The table holds the density, formation energy, minimum direct gap and mean nearest-neighbour distance of 10 crystals of space group I-4. All values are my own calculations with r2SCAN, run in the unnamed plane-wave code.

```
crystal     density (g/cm³)  formation energy (eV/atom)  minimum direct gap (eV)  mean nearest-neighbour distance (Å)
LiSiBO4                2.77                       −2.77                    7.887                               1.5705
K2GaInS4               3.00                       −1.18                    2.736                               2.5250
Na2GaInS4              3.02                       −1.12                    2.837                               2.4286
LiAgB2S4               3.54                       −0.64                    2.834                               2.0816
ZnCdGe2P4              4.38                       −0.22                    1.422                               2.3644
MgAg2GeSe4             5.05                       −0.55                    0.998                               2.4726
CdAgAuSiS4             5.40                       −0.49                    1.055                               2.2913
ZnBeGe2N4              5.59                       −0.51                    2.905                               1.8422
ZnAg2GeTe4             5.87                       −0.22                    0.410                               2.6675
AlIn2SbN4              6.07                       −0.10                    0.421                               2.0252
```

The highest density here belongs to AlIn2SbN4, at 6.07 g/cm³. At the other end is LiSiBO4, with 2.77 g/cm³. Crystals with a higher density mostly have a higher formation energy as well, though not without exceptions.

ZnBeGe2N4 does not fit this: its density is higher than that of ZnCdGe2P4 (5.59 g/cm³ against 4.38 g/cm³), yet its formation energy is lower (−0.51 eV/atom against −0.22 eV/atom). For the 4 entries that contain germanium, the mean density comes to 5.22 g/cm³, compared with 3.97 g/cm³ for all others.